Computed volume per atom, c-axis Drude plasma energy, formation energy and c-axis product of resistivity and mean free path for crystals of three elements

For 12 crystals of three elements, the table gives the volume per atom, c-axis Drude plasma energy, formation energy and c-axis product of resistivity and mean free path as calculated with PBE+D3(BJ) in VASP.

\begin{tabular}{lrrrrr}
\hline
crystal & structure & volume per atom (Å³) & c-axis Drude plasma energy (eV) & formation energy (eV/atom) & c-axis product of resistivity and mean free path (×10⁻¹⁶ Ω m²) \\
\hline
ZrNbSe4 & P-3m1 & 22.3 & 0.860 & -1.051 & 249.540 \\
ZrPtSe4 & P-3m1 & 22.2 & 1.371 & -0.854 & 105.920 \\
NbMoSe4 & P-6m2 & 20.4 & 0.801 & -0.754 & 177.400 \\
TaMoSe4 & P-6m2 & 20.3 & 0.753 & -0.729 & 243.870 \\
TaWSe4 & P-6m2 & 20.6 & 0.838 & -0.667 & 232.510 \\
PtTeS & P3m1 & 20.1 & 2.720 & -0.394 & 29.812 \\
PtTeSe & P3m1 & 21.8 & 3.628 & -0.384 & 22.384 \\
MoSnSe4 & P-6m2 & 22.2 & 0.929 & -0.289 & 180.850 \\
WSnSe4 & P-6m2 & 22.3 & 0.798 & -0.222 & 268.425 \\
InSbTe3 & R3m & 30.8 & 1.551 & -0.185 & 98.837 \\
GaSbTe3 & R3m & 28.6 & 3.463 & -0.145 & 29.095 \\
ReSnSe4 & P-6m2 & 22.3 & 1.282 & -0.056 & 98.011 \\
\hline
\end{tabular}

Of the crystals listed, PtTeSe has the highest c-axis Drude plasma energy, at 3.628 eV, and TaMoSe4 the lowest c-axis Drude plasma energy, at 0.753 eV. A larger c-axis product of resistivity and mean free path mostly goes with a lower c-axis Drude plasma energy. The tendency does not hold for ZrNbSe4 and NbMoSe4: the c-axis product of resistivity and mean free path of ZrNbSe4 is larger (249.540 ×10⁻¹⁶ Ω m² against 177.400 ×10⁻¹⁶ Ω m²), but its c-axis Drude plasma energy, 0.860 eV, is higher than that of NbMoSe4, 0.801 eV. For the 4 crystals that contain tellurium, the c-axis Drude plasma energy averages 2.841 eV. The remaining crystals average 0.954 eV.